Listed here are 17 crystals of space group I4/mmm with their density, volume per atom and formation energy. The values were calculated with PBE, using the unnamed code. The mean atomic mass requires no calculation beyond the formula itself.

| crystal | density (g/cm³) | volume per atom (Å³) | formation energy (eV/atom) | mean atomic mass (u) |
|---|---|---|---|---|
| Cr2Tl | 11.1 | 15.32 | 0.620 | 102.8 |
| ZnAu2Sb2 | 9.9 | 23.51 | 0.166 | 140.6 |
| ZnPb3 | 9.9 | 28.73 | 0.117 | 171.7 |
| WGe2 | 11.8 | 15.44 | 0.073 | 109.7 |
| Mn2CoNi12Pt | 9.6 | 11.52 | −0.058 | 66.8 |
| MnAu2 | 14.7 | 16.91 | −0.118 | 149.6 |
| Ge6SnSe7 | 5.5 | 23.78 | −0.233 | 79.1 |
| TiAl2Co | 4.8 | 13.93 | −0.295 | 40.2 |
| Sr2Cu6P5 | 5.6 | 16.11 | −0.466 | 54.7 |
| Cd6SnSe7 | 6.6 | 24.15 | −0.477 | 96.1 |
| Nb4VN5 | 7.8 | 10.49 | −0.956 | 49.3 |
| SrLi2Ta2S7 | 4.6 | 20.87 | −1.139 | 57.3 |
| ZrNb2N3 | 7.8 | 11.28 | −1.217 | 53.2 |
| Ba2Tl2CuO6 | 7.7 | 16.51 | −1.398 | 76.6 |
| SrCaTi4Pb2O12 | 6.3 | 12.22 | −2.691 | 46.3 |
| Nd2MnO4 | 7.0 | 13.80 | −2.723 | 58.2 |
| Zr3HfO8 | 7.2 | 11.13 | −3.355 | 48.3 |

In this table the highest formation energy belongs to Cr2Tl (0.620 eV/atom) and the lowest to Zr3HfO8 (−3.355 eV/atom). A higher mean atomic mass generally goes with a higher formation energy in this table, with some exceptions.

The tendency does not hold for Nd2MnO4 and TiAl2Co. With a mean atomic mass of 58.2 u, Nd2MnO4 exceeds TiAl2Co (40.2 u), while its formation energy of −2.723 eV/atom is lower than the −0.295 eV/atom of TiAl2Co. Crystals that contain oxygen, 4 in number, show a mean formation energy of −2.542 eV/atom, compared with −0.306 eV/atom for the rest.

Such calculations leave open whether each of these crystals can be made, and some of them exist only on paper.